**Calculated bulk moduli of crystals of two elements**

The following table gives calculated values for 9 crystals of two elements: the bulk moduli, obtained with r2SCAN in the unnamed plane-wave code. The mean atomic mass in the table is fixed by the formula of each crystal, so no calculation is needed for it.

| crystal | mean atomic mass (u) | bulk modulus (GPa) |
|---|---|---|
| BeCo (Pm-3m) | 34.0 | 207 |
| CeO2 (P4_2/mnm) | 57.4 | 134 |
| SnO (P4/nmm) | 67.4 | 24 |
| WP2 (C2/m) | 81.9 | 196 |
| AgZn (P-6m2) | 86.6 | 101 |
| ZrMo2 (Fd-3m) | 94.4 | 197 |
| AuZn (CsCl type) | 131.2 | 135 |
| Pt3Ga (Pm-3m) | 163.7 | 240 |
| TmPt3 (Pm-3m) | 188.5 | 190 |

No crystal in the table has a bulk modulus above that of Pt3Ga, which is 240 GPa, and none has one below that of SnO, which is 24 GPa. No clear connection between the bulk modulus and the mean atomic mass can be read from this table.